Calculated mean nearest-neighbour distance, lattice parameter c and minimum direct gap for crystals of space group R3m that contain selenium

The values in this table are mean nearest-neighbour distance, lattice parameter c and minimum direct gap for 7 crystals of space group R3m that contain selenium, calculated in GPAW at the PBEsol+D3(BJ) level.

```
crystal   mean nearest-neighbour distance (Å)   c (Å)  minimum direct gap (eV)
Zn2SeS                                  2.326  18.862                     1.54
ZnAlAsSe                                2.407  19.386                     1.45
GaSe                                    2.439  23.118                     0.81
AlHgAsSe                                2.445  20.526                     0.36
MgZnSe2                                 2.447  19.927                     1.69
AlCdAsSe                                2.458  20.379                     1.17
Zn2TeSe                                 2.458  20.021                     0.61
```

Crystals with a larger lattice parameter c tend to have a smaller minimum direct gap, though this is a tendency rather than a strict rule. The trend does not hold everywhere. GaSe has a larger lattice parameter c than AlHgAsSe (23.118 Å vs. 20.526 Å), and still its minimum direct gap (0.81 eV) is larger than that of AlHgAsSe (0.36 eV).